# Table of density and formation energy for crystals of three elements

The table lists density and formation energy for 16 crystals of three elements, calculated with PBE in GPAW 26.7.0.

| crystal | density (g/cm³) | formation energy (eV/atom) |
|---|---|---|
| LiInTe2 (I-42d) | 4.611 | -0.637 |
| LiRu2W (Heusler) | 11.847 | -0.030 |
| Hf3SnO8 (Cmmm) | 9.763 | -2.875 |
| Pb3TeS2 (P-3m1) | 7.627 | -0.481 |
| Ba4TeSe3 (Pm-3m) | 4.849 | -1.967 |
| InBSb2 (Cm) | 6.816 | 0.527 |
| AuBi8Sb (C222) | 10.232 | 0.085 |
| CoPdAs (Pnma) | 9.600 | -0.291 |
| In3AsP2 (C222) | 4.885 | -0.251 |
| Si4GeSn (I-4m2) | 3.609 | 0.097 |
| Na5ICl4 (P4/mmm) | 2.414 | -1.567 |
| CsW2O6 (Fd-3m) | 6.990 | -2.158 |
| Al4AsP3 (Pm-3m) | 3.379 | -0.299 |
| TlH2F (P4/mmm) | 5.530 | -0.283 |
| MgCuSn (half-Heusler) | 5.640 | -0.186 |
| LuInCu2 (Heusler) | 9.771 | -0.312 |

No clear relation between formation energy and density shows in this table. InBSb2 has the highest formation energy at 0.527 eV/atom. Hf3SnO8 has the lowest formation energy at -2.875 eV/atom.